The following table contains calculated longitudinal speed of sound and bulk modulus for 8 crystals that contain lanthanum. All calculations used MACE-MPA-0 and were run in MACE.

```
crystal             longitudinal speed of sound (km/s)  bulk modulus (GPa)
KLaTi2O6 (Fm-3m)                                   8.0              181.92
La2ScAlO6 (Fm-3m)                                  7.0              178.70
LaScRu2O6 (R3)                                     5.4              145.30
La2CdSiO6 (R-3)                                    5.3              139.76
Ca2LaTaO6 (C2/m)                                   5.9              127.17
LaTa2AlO8 (C2)                                     4.9               91.39
Na2LaLuS4 (C2/m)                                   4.0               38.09
Ac3La (Cu3Au type)                                 2.6               27.67
```

The longitudinal speed of sound and the bulk modulus are positively correlated in this set, in that a higher longitudinal speed of sound usually goes together with a higher bulk modulus. The trend does not hold for Ca2LaTaO6 and LaScRu2O6. The longitudinal speed of sound is higher for Ca2LaTaO6 (5.9 km/s) than for LaScRu2O6 (5.4 km/s), but the bulk modulus of Ca2LaTaO6, 127.17 GPa, is lower than the 145.30 GPa of LaScRu2O6. Across the table, the longitudinal speed of sound is highest for KLaTi2O6 (8.0 km/s) and lowest for Ac3La (2.6 km/s).